Below, the density and volume per atom of 13 crystals of space group Cm are shown. These values were obtained from CHGNet 0.3.0+D3(BJ) calculations in the chgnet package. The mean atomic mass was not calculated here. It is given by the chemical formula alone.

| crystal | density (g/cm³) | volume per atom (Å³) | mean atomic mass (u) |
|---|---|---|---|
| MgZn3O4 | 4.899 | 12.1 | 36 |
| GaIn3Se4 | 5.487 | 27.6 | 91 |
| Hf2TiVO8 | 6.124 | 13.2 | 49 |
| Zr2TiPb3O9 | 7.810 | 14.1 | 66 |
| Cu5Ag3O4 | 6.893 | 14.2 | 59 |
| BiSbSe3 | 7.270 | 25.9 | 114 |
| SiGeN2O | 3.825 | 12.6 | 29 |
| NaLi3Ta2Nb2O12 | 4.385 | 14.8 | 39 |
| Mo2TeS3 | 6.210 | 18.5 | 69 |
| Ga2AsP | 4.793 | 21.3 | 61 |
| W2MoS6 | 6.871 | 17.6 | 73 |
| W4Se5S3 | 8.930 | 19.0 | 102 |
| MgGe2PbN4 | 6.606 | 13.6 | 54 |

The volume per atom ranges from 12.1 Å³ for MgZn3O4 to 27.6 Å³ for GaIn3Se4. In most cases, a higher mean atomic mass goes with a larger volume per atom. Exceptions may occur.

One exception is W2MoS6 compared with Ga2AsP: W2MoS6 has the higher mean atomic mass of the two (73 u against 61 u), yet its volume per atom is smaller (17.6 Å³ against 21.3 Å³). Averaged over the 3 crystals that contain selenium, the volume per atom is 24.2 Å³. Averaged over the others, it is 15.2 Å³.